Calculated mean nearest-neighbour distance, density of states near the Fermi level and surface energy for films with (100) faces

The values in the table are computed ones: the mean nearest-neighbour distance, density of states near the Fermi level and surface energy of 11 films with (100) faces, from r2SCAN+D3(BJ)-ATM runs in the unnamed plane-wave code.

| crystal | crystal structure | film | mean nearest-neighbour distance (Å) | DOS within 0.2 eV of the Fermi level (states/eV per atom) | surface energy (J/m²) |
|---|---|---|---|---|---|
| NbSiAs(100) | P4/nmm | 5.2 Å | 2.572 | 0.68 | 2.31 |
| TiGe2(100) | Fddd | 3.7 Å | 2.517 | 0.60 | 1.65 |
| TiAl2(100) | Cmmm | 9.8 Å | 2.728 | 0.58 | 2.10 |
| ThGaSi(100) | I-4m2 | 6.2 Å | 2.644 | 0.54 | 1.42 |
| TiIrO4(100) | Cmmm | 9.5 Å | 1.917 | 0.52 | 1.75 |
| HfTiSi3Ge(100) | C2 | 4.3 Å | 2.475 | 0.47 | 1.68 |
| ThCu2Si2(100) | I4/mmm | 8.2 Å | 2.487 | 0.43 | 1.93 |
| LaTiO3(100) | Pnma | 11.2 Å | 2.046 | 0.42 | 1.46 |
| Ti4O5(100) | I4/m | 13.3 Å | 1.997 | 0.35 | 1.72 |
| ZrZnAgC2(100) | I-4m2 | 8.1 Å | 2.097 | 0.28 | 0.85 |
| Ti3MoSi2C6(100) | C2 | 9.7 Å | 1.897 | 0.23 | 1.73 |

The density of states near the Fermi level and the mean nearest-neighbour distance broadly move together here. Where the density of states near the Fermi level is higher, the mean nearest-neighbour distance is mostly larger too. An example that breaks the trend is TiIrO4(100), which has a higher density of states near the Fermi level than ZrZnAgC2(100) (0.52 states/eV per atom and 0.28 states/eV per atom) but a mean nearest-neighbour distance that is smaller (1.917 Å and 2.097 Å). The mean nearest-neighbour distance spans the range from 1.897 Å for Ti3MoSi2C6(100) to 2.728 Å for TiAl2(100).